The table below lists 14 crystals of space group P6/mmm with their mean nearest-neighbour distance and formation energy, all of them calculated with PET-OMat-S in UPET 0.3.1.

```
crystal   mean nearest-neighbour distance (Å)  formation energy (eV/atom)
ZrAg3B2                                2.4383                      0.5598
Hf4Tl3                                 2.9137                      0.1974
PtGe2                                  2.7186                      0.1893
HfMn6Sn6                               2.7481                     -0.0768
ThCo5                                  2.5126                     -0.1325
InNi                                   2.6444                     -0.1889
RbAu5                                  2.9173                     -0.2096
NaAu5                                  2.8897                     -0.2275
KAu5                                   2.9073                     -0.2453
YCo4B                                  2.2506                     -0.2910
ZrCo6Ge6                               2.4585                     -0.3389
LiAu2                                  2.7448                     -0.3486
YNi4B                                  2.2496                     -0.4847
YGa2                                   2.6853                     -0.6539
```

Sorting by mean nearest-neighbour distance leaves the formation energies scattered, so for this set there is no clear link between them. ZrAg3B2 and ZrCo6Ge6 have nearly the same mean nearest-neighbour distance, 2.4383 Å and 2.4585 Å, yet their formation energies are clearly apart, at 0.5598 eV/atom and -0.3389 eV/atom.

Of all the crystals here, the mean nearest-neighbour distance is largest for RbAu5 (2.9173 Å) and smallest for YNi4B (2.2496 Å). Take NaAu5 2.8897 Å, KAu5 2.9073 Å, RbAu5 2.9173 Å: only one element changes, down its group, and the mean nearest-neighbour distance climbs steadily along the way.